### Results for elastic constant C44, elastic constant C13, Young's modulus and elastic constant C33 of crystals that contain oxygen

In the table that follows, 10 crystals that contain oxygen are listed together with their elastic constant C44, elastic constant C13, Young's modulus and elastic constant C33, as calculated with MACE-MPA-0 in MACE.

```
crystal    structure  C44 (GPa)  C13 (GPa)  Young's modulus (GPa)  C33 (GPa)
LiGaO2        P4/mmm        139         96                 284.25      454.6
YTaSi2O8       I-4m2         76        123                 224.77      438.3
Mg4SiGeO8       P3m1         65         58                 145.78      312.0
YAlGaBiO6         R3         65         65                 180.63      172.4
CeAsO         P4/nmm         54         37                 147.75      214.3
BaSrIrO4        I4mm         42         75                 123.75      212.2
In2Cu2O5    P6_3/mmc         27         93                  71.46      132.9
ScAlO3          P3m1         27         20                 129.53       87.2
InSb2BrO4     P4/mmm         17         26                  89.70       68.4
Au2PtSnO4      P-3m1         14         89                  46.45      176.0
```

- A tendency is seen for the Young's modulus to increase with the elastic constant C44: crystals with a higher elastic constant C44 mostly show a higher Young's modulus.
- Comparison of Mg4SiGeO8 with CeAsO shows a departure from this pattern. The elastic constant C44 of Mg4SiGeO8 is higher (65 GPa compared with 54 GPa), whereas its Young's modulus is lower (145.78 GPa compared with 147.75 GPa).
- Of all entries, the Young's modulus of LiGaO2 is the highest, with 284.25 GPa. The Young's modulus of Au2PtSnO4 is the lowest, with 46.45 GPa.